### Calculated lattice parameter a and estimated Vickers hardness for crystals of space group I-4

The table lists the lattice parameter a and estimated Vickers hardness of 14 crystals of space group I-4, calculated with PET-MAD-S 1.6 in UPET 0.3.1.

| crystal | a (Å) | estimated Vickers hardness (GPa) |
|---|---|---|
| Al4GaSb5 | 9.77 | 4 |
| GaIn4As5 | 9.50 | 4 |
| Al4GaAs5 | 8.98 | 6 |
| Si4Ge5Sn | 8.94 | 6 |
| Al4GaP5 | 8.65 | 7 |
| GeSn5N8 | 7.43 | 8 |
| Si4SnC5 | 7.10 | 24 |
| AlGa4N5 | 7.07 | 17 |
| Si4GeC5 | 6.96 | 26 |
| Al4GaN5 | 6.95 | 19 |
| Ge5SnN8 | 6.90 | 14 |
| SiGe4SnN8 | 6.86 | 15 |
| SiGe5N8 | 6.76 | 18 |
| Si5CN8 | 6.35 | 26 |

Estimated Vickers hardness and lattice parameter a tended to move in opposite directions: where the estimated Vickers hardness was higher, the lattice parameter a was mostly smaller. Against this tendency, the lattice parameter a of Si4SnC5 (7.10 Å) was larger than that of Ge5SnN8 (6.90 Å), even though its estimated Vickers hardness was higher (24 GPa against 14 GPa). The 3 crystals that contain carbon had a mean estimated Vickers hardness of 25 GPa, the others one of 11 GPa.